**Crystals that contain palladium: formation energy, density of states near the Fermi level and mean nearest-neighbour distance**

For 13 crystals that contain palladium, the formation energy, density of states near the Fermi level and mean nearest-neighbour distance were calculated with rSCAN in VASP. The results are listed in the table below. No calculation is involved in the mean atomic mass, which follows from the composition given by the formula.

| crystal | structure | formation energy (eV/atom) | DOS within 0.2 eV of the Fermi level (states/eV per atom) | mean nearest-neighbour distance (Å) | mean atomic mass (u) |
|---|---|---|---|---|---|
| HgPdPb4 | I422 | −0.0818 | 0.39 | 3.0425 | 189.30 |
| HfPdTe4 | P-3m1 | −0.6279 | 0.28 | 2.7913 | 132.55 |
| PdIrGe | P4/nmm | −0.2594 | 0.62 | 2.4180 | 123.76 |
| PdWGe | P-62m | 0.1523 | 0.62 | 2.4754 | 120.96 |
| ZrPdTe4 | P-3m1 | −0.6708 | 0.29 | 2.8051 | 118.01 |
| PdTe | zinc blende | −0.1578 | 0.80 | 2.5974 | 117.01 |
| PdTe | rock salt | −0.2744 | 0.58 | 2.7864 | 117.01 |
| PdPtGe2 | Pmc2_1 | −0.4508 | 0.25 | 2.4880 | 111.69 |
| Ag3Pd3Sn2 | Pmm2 | −0.2263 | 0.37 | 2.8238 | 110.04 |
| Pd4GeSn | P-6m2 | −0.4285 | 0.44 | 2.6276 | 102.84 |
| GaPd2 | P-62m | −0.6093 | 0.44 | 2.5763 | 94.19 |
| Ni2PdSn | Heusler | −0.2083 | 0.56 | 2.6121 | 85.63 |
| LiAl2Pd | Heusler | −0.6642 | 0.21 | 2.6240 | 41.83 |

Crystals with a higher formation energy tend to have a higher density of states near the Fermi level. The tendency does not hold for HgPdPb4 and PdIrGe. The formation energy of HgPdPb4, −0.0818 eV/atom, is higher than that of PdIrGe, −0.2594 eV/atom, but its density of states near the Fermi level, 0.39 states/eV per atom, is lower than the 0.62 states/eV per atom of PdIrGe.

The tendency is also broken by Ag3Pd3Sn2 and Pd4GeSn. Although the formation energy of Ag3Pd3Sn2 is higher, at −0.2263 eV/atom against −0.4285 eV/atom, its density of states near the Fermi level of 0.37 states/eV per atom is lower than the 0.44 states/eV per atom of Pd4GeSn. The formation energy is highest for PdWGe (0.1523 eV/atom) and lowest for ZrPdTe4 (−0.6708 eV/atom).